This page collects calculated substitution energy, distance to the site's neighbours, density of states near the Fermi level and change in volume per atom for 8 point defects in crystals that contain boron. The calculations used LDA in VASP 6.6.1.

```
crystal    crystal structure                      defect  substitution energy (eV)  mean distance to neighbours (Å)  DOS within 0.4 eV of the Fermi level (states/eV per atom)  change in volume (%)
Al5BP2N4                P3m1   S-doped, cell of 48 atoms                       0.7                           1.9980                                                        0.2                  -0.1
LaNiBN                P4/nmm  Cu-doped, cell of 32 atoms                       0.9                           2.1461                                                        0.4                   0.5
Re2B                  I4/mcm  Cr-doped, cell of 24 atoms                      -0.7                           2.6416                                                        0.5                  -1.2
FeCoNi2B4                 Pm  Mn-doped, cell of 32 atoms                       0.1                           2.0719                                                        0.4                   0.2
Nb3B2                 P4/mbm   C-doped, cell of 30 atoms                       0.9                           1.7657                                                        0.3                  -0.7
W2B                   I4/mcm  Ga-doped, cell of 24 atoms                       2.3                           2.4609                                                        0.6                   2.9
ScB2                  P6/mmm   N-doped, cell of 24 atoms                      -0.2                           1.7745                                                        0.3                  -2.0
MgB2                  P6/mmm  Al-doped, cell of 24 atoms                       2.7                           2.0349                                                        0.2                   7.1
```

Al-doped MgB2 has the largest change in volume per atom here (7.1 %). N-doped ScB2 has the smallest (-2.0 %). The substitution energy tends to follow the change in volume per atom. Higher values of one mostly come with higher values of the other. Mn-doped FeCoNi2B4 breaks the pattern when set beside C-doped Nb3B2. Its change in volume per atom is larger (0.2 % against -0.7 %). Its substitution energy, however, is lower (0.1 eV against 0.9 eV).

All defects here carry no charge. The energies assume atoms are exchanged with the pure elements.